Lattice parameter b, band gap and density of crystals of space group Cm that contain nitrogen

The table gives the lattice parameter b, band gap and density calculated for 7 crystals of space group Cm that contain nitrogen. The calculations were performed with VASP at the AM05 level. The mean atomic mass was obtained from the formula and not from the calculations.

| crystal | mean atomic mass (u) | b (Å) | band gap (eV) | density (g/cm³) |
|---|---|---|---|---|
| TiN | 30.94 | 2.9203 | 0.00 | 4.981 |
| Al2GaInN4 | 36.82 | 3.2228 | 1.77 | 5.148 |
| YAl2InN4 | 39.21 | 3.3668 | 1.54 | 4.846 |
| AlGaIn2N4 | 47.80 | 3.3268 | 0.60 | 6.037 |
| Y2AlIn3N6 | 52.77 | 3.3211 | 0.62 | 6.960 |
| NbN | 53.46 | 3.0171 | 0.00 | 7.503 |
| HfWN2 | 97.59 | 2.9426 | 0.00 | 15.204 |

- On the whole, crystals with a larger band gap are found to have a larger lattice parameter b.
- This tendency does not hold for Al2GaInN4 and AlGaIn2N4. Although Al2GaInN4 has the larger band gap of the two (1.77 eV against 0.60 eV), its lattice parameter b, 3.2228 Å, is smaller than that of AlGaIn2N4, 3.3268 Å.
- The 4 crystals that contain indium have a mean band gap of 1.13 eV, compared with 0.00 eV for the others.

The band gaps obtained with AM05 are usually underestimated relative to measurement.